For 12 crystals of space group F-43m, the formation energy, shear modulus and bulk modulus were calculated with PBEsol, using the unnamed code. The values are given in the table below.

```
crystal,formation energy (eV/atom),shear modulus (GPa),bulk modulus (GPa)
TiIrWMo,-0.324,122.0,277
TiTaRuW,-0.129,84.7,248
FeCoRuGe,-0.143,81.3,228
TaAlWMo,0.080,39.9,225
TiAgRhRu,-0.069,35.6,211
TiCu4Pt,-0.289,77.9,193
AlCu2Ru,-0.144,59.7,188
MgIn4CdO8,-1.710,51.0,140
HfTiAl4,-0.385,97.9,121
LiInCo4Se8,-0.438,32.1,81
RbKAlAgF6,-2.775,15.0,55
SiGe6O8,-1.508,22.6,41
```

- As a rule, the crystals with the higher formation energy are also those with the higher bulk modulus.
- An exception is found in TiAgRhRu and TiIrWMo: TiAgRhRu has the higher formation energy of the two (−0.069 eV/atom against −0.324 eV/atom), yet its bulk modulus is lower than that of TiIrWMo (211 GPa against 277 GPa).
- TaAlWMo is found to have the highest formation energy in the table (0.080 eV/atom), while RbKAlAgF6 has the lowest (−2.775 eV/atom).